We start from a table of 7 crystals of space group P-3m1. For each one it gives the volume per atom, Debye temperature and Poisson's ratio, as calculated with PET-OMat-S in UPET 0.3.1.

| crystal | volume per atom (Å³) | elastic Debye temperature (K) | Poisson's ratio |
|---|---|---|---|
| LuY2Cd3 | 25.85 | 215.4 | 0.292 |
| LaAl2As2 | 22.89 | 285.4 | 0.297 |
| Ta2Mo | 17.37 | 263.1 | 0.368 |
| MnMoP2 | 13.56 | 556.7 | 0.236 |
| Co6Cu | 10.96 | 453.3 | 0.284 |
| ZrAlN2 | 10.67 | 757.5 | 0.231 |
| WMoN2 | 10.12 | 638.7 | 0.240 |

- Crystals with a higher Debye temperature mostly have a smaller volume per atom.
- Not every pair follows this. Although LaAl2As2 has a higher Debye temperature than Ta2Mo (285.4 K against 263.1 K), its volume per atom is larger (22.89 Å³ against 17.37 Å³).
- The largest volume per atom in the table is that of LuY2Cd3, at 25.85 Å³. At the other end stands WMoN2, with 10.12 Å³.